Volume per atom and minimum direct gap of crystals of two elements

The table below gives the volume per atom and minimum direct gap of 7 crystals of two elements, calculated with PBE+SOC in VASP 6.6.1. The mean atomic mass comes from the formula of each crystal rather than from the calculations.

| crystal | volume per atom (Å³) | mean atomic mass (u) | minimum direct gap (eV) |
|---|---|---|---|
| MgS (rock salt) | 17.811 | 28.18 | 3.59 |
| GaP (zinc blende) | 20.862 | 50.35 | 1.55 |
| SiGe (Imm2) | 22.120 | 50.36 | 0.43 |
| AlAs (zinc blende) | 23.553 | 50.95 | 1.67 |
| AlP (zinc blende) | 20.860 | 28.98 | 3.07 |
| HfO2 (fluorite) | 10.881 | 70.16 | 3.78 |
| SiGe (wurtzite) | 22.104 | 50.36 | 0.29 |

As a rule, the volume per atom is smaller where the minimum direct gap is larger, though the trend is not strict. One exception is AlAs. Its minimum direct gap of 1.67 eV is larger than the 0.29 eV of SiGe (wurtzite), but its volume per atom, 23.553 Å³, is larger than that of SiGe (wurtzite), 22.104 Å³. Of all entries, HfO2 shows the smallest volume per atom, 10.881 Å³, while AlAs shows the largest, 23.553 Å³.